Point defects in crystals that contain silver: change in volume per atom, maximum atomic spin moment and distance to the site's neighbours

Using GPAW at the PBE level, the change in volume per atom, maximum atomic spin moment and distance to the site's neighbours were obtained for 7 point defects in crystals that contain silver. They are listed below.

| crystal | crystal structure | defect | change in volume (%) | max. spin moment of an atom (μB) | mean distance to neighbours (Å) |
|---|---|---|---|---|---|
| Cs2InAgCl6 | Fm-3m | 8.33% Se | 1.46 | 0.33 | 2.642 |
| KAgGeF6 | F-43m | In-doped, cell of 36 atoms | 0.49 | 0.22 | 2.096 |
| Na4AgCl5 | Immm | Se-doped, cell of 30 atoms | 1.36 | 0.19 | 2.881 |
| GaAgSe2 | I-42d | As-doped, cell of 32 atoms | −0.12 | 0.15 | 2.514 |
| YAgF4 | R-3m | Ca-doped, cell of 24 atoms | −3.56 | 0.19 | 2.385 |
| K2AgAs | Cmcm | 12.5% Sn | 2.33 | 0.15 | 2.704 |
| ZrCrAgSe4 | P2/m | Co-doped, cell of 28 atoms | −0.58 | 2.76 | 2.490 |

- Of all the entries, Se-doped Na4AgCl5 has the largest distance to the site's neighbours, at 2.881 Å. The smallest is that of In-doped KAgGeF6, at 2.096 Å.
- There is a general tendency for the distance to the site's neighbours to increase with the change in volume per atom.
- The tendency does not hold for In-doped KAgGeF6 and Co-doped ZrCrAgSe4. Although In-doped KAgGeF6 has the larger change in volume per atom of the two (0.49 %, −0.58 %), its distance to the site's neighbours of 2.096 Å is smaller than the 2.490 Å of Co-doped ZrCrAgSe4.